**Calculated effective electron mass and band gap of crystals of three elements**

I ran revTPSS calculations in VASP on 8 crystals of three elements, and the table below collects their effective electron mass and band gap. All structures had already been relaxed with PBEsol. The calculations here used those structures. Unlike the other columns, the mean atomic mass needs no calculation. The formula gives it.

```
crystal	structure	electron mass (mₑ)	mean atomic mass (u)	band gap (eV)
Ga3InN4	Amm2	0.1	48	0.67
Zn2SeS	Cm	0.1	60	1.88
Ga3AlN4	Amm2	0.2	37	2.10
MnCdSe2	Cm	0.2	81	1.29
Mg2BrCl3	P-6m2	0.4	39	3.32
TiWO5	Pmc2_1	1.0	45	1.07
LiNbCl6	R-3	1.6	39	2.21
CsPd2O3	R-3m	3.9	66	0.60
```

Now compare band gap and mean atomic mass. Crystals with a larger band gap mostly have a lower mean atomic mass. This is a tendency, not a strict rule. Here is a case that breaks the rule. Zn2SeS has a band gap of 1.88 eV, TiWO5 one of 1.07 eV. So the band gap is larger for Zn2SeS. Its mean atomic mass is 60 u, though, and that is higher than 45 u for TiWO5. A further case is MnCdSe2 versus Ga3InN4. MnCdSe2 has the larger band gap, 1.29 eV compared with 0.67 eV. Even so, its mean atomic mass is higher. It comes to 81 u, while Ga3InN4 has 48 u.